**Computed densities of crystals of three elements**

For 12 crystals of three elements, the table gives the densities. The values come from calculations with WC, carried out in SIESTA. The column of mean atomic masses is taken from the formulas rather than computed.

```
crystal            mean atomic mass (u)  density (g/cm³)
ZrHfO4 (I-4m2)                    55.62            6.557
BaTiS3 (P6_3/mmc)                 56.28            4.220
AuTe2I (Pmma)                    144.77            7.971
In4Bi3Sb (Pmma)                  151.00            8.511
Si6GeSn (P3m1)                    44.98            3.350
BaCaO4 (Cmmm)                     40.23            4.675
Sc4In3N7 (R3m)                    44.45            6.199
Al3InAs4 (P-43m)                  61.93            4.197
SnPbTe2 (P4/mmm)                 145.28            7.361
HgTe2I (Pmma)                    145.67            7.514
SrSnO3 (R-3c)                     50.87            6.236
GaAl3N4 (P-43m)                   25.84            3.976
```

Of all crystals in the table, In4Bi3Sb has the highest density, at 8.511 g/cm³. The lowest density belongs to Si6GeSn, at 3.350 g/cm³. Where the density is higher, the mean atomic mass is usually higher too.

One exception is Sc4In3N7. Its density of 6.199 g/cm³ exceeds the 4.197 g/cm³ of Al3InAs4, but its mean atomic mass (44.45 u) is lower than that of Al3InAs4 (61.93 u). The lower density of Al3InAs4 compared with Sc4In3N7 comes from the room its atoms occupy. Its volume per atom is 24.501 Å³, against 11.908 Å³ for Sc4In3N7. This outweighs the heavier atoms of Al3InAs4. The comparison of BaCaO4 and Si6GeSn likewise runs against the tendency. BaCaO4 has a density of 4.675 g/cm³, which is higher than the 3.350 g/cm³ of Si6GeSn. Its mean atomic mass of 40.23 u is nevertheless lower than the 44.98 u of Si6GeSn. Of the two crystals, Si6GeSn has the heavier atoms. It is nonetheless the less dense one. The reason is the volume per atom, which is 22.298 Å³ for Si6GeSn and 14.292 Å³ for BaCaO4. The extra room more than offsets the extra mass. Of the crystals in the table, 3 contain tellurium. Their density averages 7.615 g/cm³, against 5.325 g/cm³ for the others.